# Calculated volume per atom and density of crystals of four elements

We calculated the volume per atom and density of 14 crystals of four elements with r2SCAN, using VASP, and collected the results in the table. Unlike the other columns, the mean atomic mass comes from the chemical formula, not from the calculations.

| crystal | structure | volume per atom (Å³) | mean atomic mass (u) | density (g/cm³) |
|---|---|---|---|---|
| Al2BAsP2 | Imm2 | 18.06 | 34 | 3.1 |
| Si4GeSnC4 | P3m1 | 13.20 | 35 | 4.4 |
| ScAl2GaN4 | P2/m | 9.35 | 28 | 5.0 |
| LaAlCu2O4 | C2/m | 13.79 | 45 | 5.4 |
| MgZn2Cd3O6 | P31m | 14.05 | 49 | 5.8 |
| GaInAsN | P3m1 | 19.11 | 68 | 5.9 |
| CaTi2PbO6 | P4mm | 12.16 | 44 | 6.0 |
| CaTi2PbO6 | I-42m | 11.76 | 44 | 6.2 |
| Ti2MoCN2 | P-3m1 | 9.88 | 39 | 6.5 |
| ZrHfTi4N6 | Cm | 10.39 | 45 | 7.3 |
| La2ZnAgSb4 | P-4m2 | 26.68 | 117 | 7.3 |
| Zr3WMo2N6 | P3m1 | 11.20 | 61 | 9.1 |
| TaV2CN2 | Amm2 | 9.57 | 54 | 9.3 |
| HfW2Mo3C6 | P3m1 | 10.76 | 76 | 11.7 |

- Start with the extremes: the density is highest for HfW2Mo3C6, at 11.7 g/cm³, and lowest for Al2BAsP2, at 3.1 g/cm³.
- Compare the mean atomic mass and density columns: a higher mean atomic mass tends to go with a higher density.
- An exception is GaInAsN: its mean atomic mass is higher than that of ZrHfTi4N6 (68 u against 45 u), yet its density is lower (5.9 g/cm³ against 7.3 g/cm³).
- GaInAsN is less dense than ZrHfTi4N6 even with heavier atoms, since each atom takes up more space: 19.11 Å³ for GaInAsN and 10.39 Å³ for ZrHfTi4N6.
- The same happens with MgZn2Cd3O6 and Ti2MoCN2: the mean atomic mass of MgZn2Cd3O6 is higher (49 u against 39 u), but its density of 5.8 g/cm³ is lower than the 6.5 g/cm³ of Ti2MoCN2.
- Although the atoms of MgZn2Cd3O6 are heavier than those of Ti2MoCN2, it is the less dense of the two, because its volume per atom of 14.05 Å³ is larger than the 9.88 Å³ of Ti2MoCN2.
- The 3 crystals that contain molybdenum have a mean density of 9.1 g/cm³, the others one of 6.0 g/cm³.